The following table lists 10 crystals of space group R-3m together with their band gaps, values that were obtained from PBEsol calculations carried out in PySCF. Before these calculations were carried out, the crystal structures had been relaxed with a different method, r2SCAN. Unlike the other columns, the mean atomic mass is not calculated but simply follows from the formula of each crystal.

```
crystal  band gap (eV)  mean atomic mass (u)
KInS2            1.824                    55
Al4C3            1.335                    21
GeC              0.490                    42
SiC              0.430                    20
SiGe             0.350                    50
SnC              0.000                    65
BaPb3            0.000                   190
Pt               0.000                   195
Sb               0.000                   122
Bi               0.000                   209
```

Along SiC 0.430 eV, GeC 0.490 eV, SnC 0.000 eV, where the changing element moves down its group, the band gap goes up at some steps and down at others. In most cases, a crystal whose band gap is larger than that of another has the lower mean atomic mass of the two, though some pairs depart from this pattern. The comparison between KInS2 and SiC does not fit this picture. The band gap of KInS2 is 1.824 eV, larger than the 0.430 eV of SiC, but the mean atomic mass of KInS2 is higher, at 55 u compared with 20 u.